## Values of maximum zone-centre phonon frequency without LO shift and elastic constant C12 in crystals that contain sodium

The table covers 7 crystals that contain sodium. Their maximum zone-centre phonon frequency without LO shift and elastic constant C12 were obtained from calculations with MACE-MPA-0 in MACE.

| crystal | structure | max. phonon at Γ, no LO shift (cm⁻¹) | C12 (GPa) |
|---|---|---|---|
| NaLu2CuO4 | I-4m2 | 437.77 | 177 |
| NaLuO2 | I4_1/amd | 427.84 | 99 |
| NaLaZr2O6 | P4/mmm | 771.86 | 82 |
| NaSr2BrO6 | Fm-3m | 680.00 | 49 |
| Na2CdSe2O6 | R-3m | 781.81 | 46 |
| Na4RhO4 | I4/m | 599.52 | 18 |
| Na2AgI3 | P-3m1 | 184.01 | 17 |

The highest maximum zone-centre phonon frequency without LO shift belongs to Na2CdSe2O6 and the lowest maximum zone-centre phonon frequency without LO shift to Na2AgI3. The elastic constant C12 does not follow the maximum zone-centre phonon frequency without LO shift in any clear way.

Not all of these crystals are necessarily accessible in practice. Some have so far only been computed.